## Calculated formation energy and entropy at 298 K of crystals that contain palladium

Using PET-OMAD-S as implemented in UPET, the formation energy and entropy at 298 K of 11 crystals that contain palladium were calculated. The results are shown below.

| crystal | structure | formation energy (eV/atom) | entropy at 298 K (J/(K·mol of atoms)) |
|---|---|---|---|
| SrPd2P2 | I4/mmm | -0.8981 | 34 |
| ZrPdSi | half-Heusler | -0.8109 | 29 |
| BaPd2P2 | I4/mmm | -0.7987 | 37 |
| Li3ScPd4 | Im-3m | -0.5563 | 30 |
| Pd3Sn | Cu3Au type | -0.5463 | 38 |
| In3Pd2 | P-3m1 | -0.4980 | 42 |
| PdPt3As8 | R-3 | -0.4788 | 31 |
| PdTe2 | CdI2 type | -0.3391 | 42 |
| SrPd5 | P6/mmm | -0.3355 | 38 |
| Au3Pd | Cu3Au type | -0.0799 | 43 |
| Ag3Pd | Cu3Au type | -0.0409 | 39 |

Taken as a whole, the table shows a tendency for the entropy at 298 K to be higher in crystals whose formation energy is higher. SrPd5 goes against this trend. Its formation energy is higher than that of In3Pd2, -0.3355 eV/atom against -0.4980 eV/atom. Yet its entropy at 298 K is lower, 38 J/(K·mol of atoms) against 42 J/(K·mol of atoms). Likewise, Li3ScPd4 has a higher formation energy than SrPd2P2 (-0.5563 eV/atom and -0.8981 eV/atom), and yet the entropy at 298 K of Li3ScPd4, 30 J/(K·mol of atoms), is lower than that of SrPd2P2, 34 J/(K·mol of atoms). Ag3Pd shows the highest formation energy in the table (-0.0409 eV/atom), while the lowest belongs to SrPd2P2 (-0.8981 eV/atom). Although their formation energies are close (-0.5563 eV/atom for Li3ScPd4, -0.5463 eV/atom for Pd3Sn), the entropies at 298 K of Li3ScPd4 and Pd3Sn differ clearly: 30 J/(K·mol of atoms) against 38 J/(K·mol of atoms).